**Formation energy, lattice parameter a and Fermi velocity calculated for crystals with the rock-salt structure**

For 9 crystals with the rock-salt structure, the formation energy, lattice parameter a and Fermi velocity were obtained from AM05 calculations carried out in SIESTA 5.4.2, and the results are compiled below. Mean atomic masses were obtained from the formulae rather than from the calculations.

```
crystal  mean atomic mass (u)  formation energy (eV/atom)  a (Å)  mean Fermi velocity (×10⁵ m/s)
BiSb                   165.37                        0.03  6.333                           6.914
LaTe                   133.25                       -1.59  6.408                           6.816
HgS                    116.33                       -0.22  5.466                           5.258
SnAs                    96.82                       -0.09  5.766                          14.969
ZnTe                    96.49                       -0.12  5.640                           6.362
TaC                     96.48                       -0.71  4.435                           9.785
NbC                     52.46                       -0.65  4.449                           8.240
VC                      31.48                       -0.54  4.121                           4.893
VH                      25.98                       -0.27  3.906                           3.120
```

The lattice parameters a range from 3.906 Å for VH to 6.408 Å for LaTe. As a general tendency, crystals whose mean atomic mass is higher also have a larger lattice parameter a. This tendency is not followed by BiSb and LaTe. Although the mean atomic mass of BiSb is higher (165.37 u against 133.25 u), its lattice parameter a of 6.333 Å is smaller than the 6.408 Å of LaTe. For the series VC 4.121 Å, NbC 4.449 Å, TaC 4.435 Å, obtained by moving one element down its group, the steps in lattice parameter a do not all have the same sign.